**Calculated net spin moment per atom and formation energy of crystals that contain antimony**

The table lists net spin moment per atom and formation energy for 10 crystals that contain antimony, calculated with PBEsol in Quantum ESPRESSO 7.5. The calculations do not produce the mean atomic mass. The formula determines it.

```
crystal,structure,net moment per atom (μB),mean atomic mass (u),formation energy (eV/atom)
Fe2SbO5,I4_1/amd,0.00,39.2,-1.0700
BaMnSbP,I4/mmm,0.00,86.3,-0.7089
VSbTe2Se2,P2/m,0.00,97.6,-0.2833
VGaSb,P3_112,0.12,80.8,-0.0847
Sr2VSbO6,Fm-3m,0.20,44.4,-2.3778
Ni3Ag2SbO8,R-3m,0.21,45.8,-0.7560
CrSb2O6,P-31m,0.42,43.5,-1.3775
GaFeSb2O6,R3,0.50,46.5,-1.3888
Mn2NiPdSb2,P-62m,1.19,86.4,-0.0147
CrSb,zinc blende,1.50,86.9,0.7542
```

The net spin moment per atom and the formation energy show no clear relation here.